We calculate the energy above the bulk, effective electron mass and effective hole mass of 6 sheets that contain chlorine with r2SCAN+D3(BJ) in GPAW, and the table below gives the results.

| crystal | form | energy above the bulk (J/m²) | electron mass (mₑ) | hole mass (mₑ) |
|---|---|---|---|---|
| BiClO | single layer | 0.414 | 0.29 | 0.8 |
| CdCl2 | single layer | 0.190 | 0.47 | 1.1 |
| ZnCdBr2Cl2 | 2 layers | 0.203 | 0.36 | 0.9 |
| MgCl2 | 3 layers | 0.201 | 0.37 | 5.9 |
| GaTeCl | single layer | 0.239 | 0.31 | 0.3 |
| BiTeCl | single layer | 0.259 | 0.16 | 1.3 |

As a tendency, the table pairs a larger effective electron mass with a lower energy above the bulk. BiClO and BiTeCl go against this tendency. The effective electron mass of BiClO is larger (0.29 mₑ against 0.16 mₑ), yet its energy above the bulk is higher (0.414 J/m² against 0.259 J/m²). BiClO has the highest energy above the bulk in the table, 0.414 J/m², and CdCl2 has the lowest energy above the bulk, 0.190 J/m².